This section records the surface energy, mean nearest-neighbour distance, ionisation energy and band gap calculated for 6 films with (100) faces. All values came from r2SCAN calculations carried out in VASP 6.6.1.

| crystal | crystal structure | film | surface energy (J/m²) | mean nearest-neighbour distance (Å) | ionisation energy (eV) | band gap (eV) |
|---|---|---|---|---|---|---|
| GeO2(100) | rutile | 8.9 Å | 1.23 | 1.848 | 8.9 | 2.91 |
| Al2InSbAs2(100) | Imm2 | 4.2 Å | 0.54 | 2.462 | 5.4 | 1.80 |
| NaNiO2(100) | C2/m | 7.5 Å | 1.27 | 1.970 | 5.8 | 0.23 |
| BaZrS3(100) | Pnma | 7.1 Å | 0.54 | 2.568 | 6.2 | 2.00 |
| LaScAl2O6(100) | Imm2 | 8.0 Å | 1.76 | 1.944 | 6.5 | 3.66 |
| MnSeO3(100) | Pnma | 6.0 Å | 0.53 | 1.793 | 5.8 | 2.08 |

The band gap ranged from 0.23 eV for NaNiO2(100) to 3.66 eV for LaScAl2O6(100). On the whole, where the band gap was larger, the ionisation energy was higher too. Compared with NaNiO2(100), Al2InSbAs2(100) had a larger band gap, 1.80 eV against 0.23 eV, and yet a lower ionisation energy, 5.4 eV against 5.8 eV, contrary to the tendency.